The table below lists the elastic constant C12 and Young's modulus of 15 crystals of four elements, all calculated with MACE-MPA-0 in MACE.

```
crystal     structure  C12 (GPa)  Young's modulus (GPa)
BaGaNi2Si        I4mm       7.06                  44.22
Cs2TlMoF6       Fm-3m      10.41                  22.29
Mg2InAgS4       I-42m      48.72                  42.48
AlGa4P2N3         R3m      50.83                 131.04
GaIn3As2N2       P3m1      54.24                  82.52
Cd2AgAuSb2        R3m      56.22                  28.07
V4InAuSe8       F-43m      60.03                  37.59
Ba2TaPbO6      P4/mmm      64.61                 143.58
YbGdAl2O6       P-3m1      96.84                 146.14
La2MnAlO6      P4/mmm     121.60                 228.95
MnAlFeNi        F-43m     135.91                 200.71
TiCo3Rh3Mo      P-4m2     179.24                 298.87
RuPbSO2        P4/mmm     182.97                  60.39
ScNbIr6B        F-43m     207.67                 353.21
Zr2HfTaN4        P4mm     264.39                 281.13
```

Where the Young's modulus is higher, the elastic constant C12 is mostly higher too. Against this trend, YbGdAl2O6 has a higher Young's modulus than RuPbSO2 (146.14 GPa and 60.39 GPa), but an elastic constant C12 that is lower, 96.84 GPa as opposed to 182.97 GPa. With 264.39 GPa, Zr2HfTaN4 shows the highest elastic constant C12 of the set, whereas BaGaNi2Si, at 7.06 GPa, shows the lowest elastic constant C12. Taken on their own, the 3 crystals that contain gallium give a mean elastic constant C12 of 37.38 GPa, against 119.05 GPa for the rest.